Crystals of three elements, calculated minimum optical phonon frequency, electronic permittivity and static permittivity

The table lists 11 crystals of three elements with their minimum optical phonon frequency, electronic permittivity and static permittivity, calculated with r2SCAN+D3(BJ) in the unnamed code.

<table>
<tr><th>crystal</th><th>min. optical phonon at Γ (cm⁻¹)</th><th>electronic relative permittivity</th><th>static relative permittivity</th></tr>
<tr><td>YAl3O6 (R3)</td><td>165.9</td><td>3.5</td><td>13.20</td></tr>
<tr><td>CuBSe2 (I-42d)</td><td>77.8</td><td>8.8</td><td>9.80</td></tr>
<tr><td>LiTaO2 (P6_3/mmc)</td><td>57.6</td><td>7.4</td><td>13.52</td></tr>
<tr><td>AlCuS2 (I-42d)</td><td>82.0</td><td>6.0</td><td>7.86</td></tr>
<tr><td>AlAgSe2 (P3m1)</td><td>45.6</td><td>8.2</td><td>18.95</td></tr>
<tr><td>CuBS2 (I-42d)</td><td>104.8</td><td>7.8</td><td>9.00</td></tr>
<tr><td>ScNbO4 (P2/c)</td><td>142.1</td><td>5.0</td><td>24.67</td></tr>
<tr><td>BSbO4 (I4_1/amd)</td><td>148.5</td><td>4.1</td><td>11.65</td></tr>
<tr><td>NbBO4 (I4_1/amd)</td><td>145.3</td><td>5.5</td><td>16.52</td></tr>
<tr><td>HfSiO4 (I4_1/amd)</td><td>139.7</td><td>3.7</td><td>11.48</td></tr>
<tr><td>LuNbO4 (I4_1/a)</td><td>106.7</td><td>4.6</td><td>20.97</td></tr>
</table>

Crystals with a higher minimum optical phonon frequency mostly have a lower electronic permittivity. An exception is NbBO4: its minimum optical phonon frequency is higher than that of HfSiO4 (145.3 cm⁻¹ against 139.7 cm⁻¹), yet its electronic permittivity is higher (5.5 against 3.7). Split by whether they contain oxygen, the crystals give mean minimum optical phonon frequencies of 129.4 cm⁻¹ (7 crystals) and 77.5 cm⁻¹ (the rest). For CuBS2 and LuNbO4, the minimum optical phonon frequencies nearly coincide at 104.8 cm⁻¹ and 106.7 cm⁻¹, whereas the electronic permittivity is 7.8 for CuBS2 and 4.6 for LuNbO4.